# Overview of the electron affinity, band gap, surface energy and mean nearest-neighbour distance of films with (10-10) faces

Using Quantum ESPRESSO with PBEsol, I obtained the electron affinity, band gap, surface energy and mean nearest-neighbour distance of 10 films with (10-10) faces, listed in the table below.

| crystal | crystal structure | film | electron affinity (eV) | band gap (eV) | surface energy (J/m²) | mean nearest-neighbour distance (Å) |
|---|---|---|---|---|---|---|
| AlInCu2O4(10-10) | P-3m1 | 5.3 Å | 4.33 | 0.697 | 0.7 | 1.8680 |
| AlInO3(10-10) | P6_3/mmc | 8.5 Å | 4.36 | 1.419 | 1.1 | 1.9058 |
| Sc2AlGa3N6(10-10) | P31m | 9.9 Å | 2.24 | 2.013 | 1.6 | 1.9207 |
| CaMgO2(10-10) | R-3m | 3.7 Å | 1.91 | 2.478 | 1.5 | 2.0669 |
| AgCl(10-10) | wurtzite | 7.3 Å | 4.77 | 1.399 | 0.1 | 2.4817 |
| HgSe(10-10) | P3_121 | 9.8 Å | 4.63 | 0.982 | 0.3 | 2.5195 |
| CdTe(10-10) | wurtzite | 11.9 Å | 4.05 | 1.220 | 0.2 | 2.7718 |
| HgTe(10-10) | wurtzite | 12.0 Å | 4.51 | 0.349 | 0.2 | 2.7813 |
| CsCdBr3(10-10) | P6_3/mmc | 13.2 Å | 2.74 | 3.006 | 0.1 | 2.9409 |
| NaLaTe2(10-10) | R-3m | 7.9 Å | 3.70 | 1.558 | 0.7 | 3.0710 |

Of the crystals in the table, AgCl(10-10) has the largest electron affinity (4.77 eV) and CaMgO2(10-10) the smallest (1.91 eV). The electron affinity and the band gap mostly move in opposite directions in this table: a larger electron affinity usually goes with a smaller band gap. The tendency does not hold for AgCl(10-10) and AlInCu2O4(10-10). The electron affinity of AgCl(10-10) is larger (4.77 eV, against 4.33 eV for AlInCu2O4(10-10)). Its band gap is larger (1.399 eV, against 0.697 eV).